**Calculated volume per atom, minimum direct gap and density of crystals of three elements**

The volume per atom, minimum direct gap and density of 16 crystals of three elements in this table come from rev-vdW-DF2 calculations in CP2K 2026.2.

| crystal | structure | volume per atom (Å³) | minimum direct gap (eV) | density (g/cm³) |
|---|---|---|---|---|
| Li2CO3 | C2/c | 10.0 | 5.1 | 2.05 |
| Ca2SiO4 | I4/mmm | 10.8 | 5.2 | 3.78 |
| Li2HfF6 | P-31m | 11.1 | 7.9 | 5.09 |
| WMoO4 | Cm | 11.3 | 1.4 | 8.40 |
| CaTiO3 | P4mm | 11.8 | 2.8 | 3.82 |
| H3CCl | P2_1/c | 12.7 | 5.3 | 1.32 |
| Hf3PbO8 | Immm | 12.9 | 1.1 | 9.37 |
| CaSnO3 | R-3 | 13.8 | 3.0 | 4.98 |
| HfPdSi | half-Heusler | 18.5 | 1.5 | 9.38 |
| W2TeS3 | Imm2 | 20.4 | 0.6 | 8.03 |
| PtSnS4 | P3m1 | 21.3 | 1.3 | 5.74 |
| Al2CdS4 | I-4 | 22.5 | 2.8 | 3.11 |
| NbCl3O | P-42_1m | 23.1 | 2.8 | 3.09 |
| GaAuCl4 | C2/m | 23.5 | 1.1 | 4.80 |
| Zr2Se3S | P3m1 | 24.6 | 0.9 | 5.07 |
| NaSrP | P-62m | 25.2 | 1.2 | 3.11 |

Minimum direct gap ranges from 0.6 eV for W2TeS3 to 7.9 eV for Li2HfF6. Crystals with a larger minimum direct gap mostly have a smaller volume per atom. An exception: NbCl3O has a larger minimum direct gap than Hf3PbO8 (2.8 eV against 1.1 eV), while its volume per atom is larger (23.1 Å³ against 12.9 Å³).